**Calculated density of states near the Fermi level and net spin moment per atom for films that contain oxygen**

What follows is a table of 16 films that contain oxygen. The density of states near the Fermi level and net spin moment per atom in it were calculated at the PBEsol level with the unnamed code.

| crystal | crystal structure | film | DOS within 0.2 eV of the Fermi level (states/eV per atom) | net moment per atom (μB) |
|---|---|---|---|---|
| VInO3(001) | Pnma | 7.8 Å | 0.371 | 0.267 |
| NbVO4(010) | P2_1/c | 9.4 Å | 0.420 | 0.333 |
| Sr2VO4(001) | I4/mmm | 12.6 Å | 0.356 | 0.111 |
| Ti8Mn4C3O3(110) | – | 7 Å, Mn at the surface | 0.793 | 0.614 |
| VO2(100) | – | 9 Å, O at the surface | 0.418 | 0.333 |
| TlNi2SO(101) | – | 7 Å, O at the surface | 0.951 | 0.115 |
| BiFeO3(11-20) | R3c | 5.5 Å | 0.538 | 0.748 |
| TiRuO4(010) | Cmmm | 13.2 Å | 0.553 | 0.108 |
| CaRuO3(100) | Pnma | 5.5 Å | 0.651 | 0.000 |
| Sr2CoCu2S2O2(100) | I4/mmm | 3.8 Å | 0.548 | 0.293 |
| HfVO4(001) | P2_1/c | 15.3 Å | 0.401 | 0.167 |
| Ti2Ru2SO7(010) | – | 13 Å, S at the surface | 0.569 | 0.091 |
| Ba3IrO6(010) | C2/m | 12.0 Å | 0.320 | 0.281 |
| Sr2CrO4(001) | I4/mmm | 12.5 Å | 0.395 | 0.281 |
| TiFeO3(0001) | R-3 | 9.2 Å | 0.445 | 0.800 |
| Ti8Cr4C3O3(110) | – | 7 Å, Cr at the surface | 0.650 | 0.540 |

Of all the entries, Ba3IrO6(010) has the lowest density of states near the Fermi level (0.320 states/eV per atom), while TlNi2SO(101) has the highest (0.951 states/eV per atom). For these crystals, knowing the density of states near the Fermi level doesn't tell you much about the net spin moment per atom. Splitting the table helps here: 3 crystals contain sulfur, with a mean density of states near the Fermi level of 0.689 states/eV per atom, while the others average 0.485 states/eV per atom. The density of states near the Fermi level hardly separates CaRuO3(100) (0.651 states/eV per atom) from Ti8Cr4C3O3(110) (0.650 states/eV per atom), but the net spin moment per atom does: 0.000 μB for the first and 0.540 μB for the second.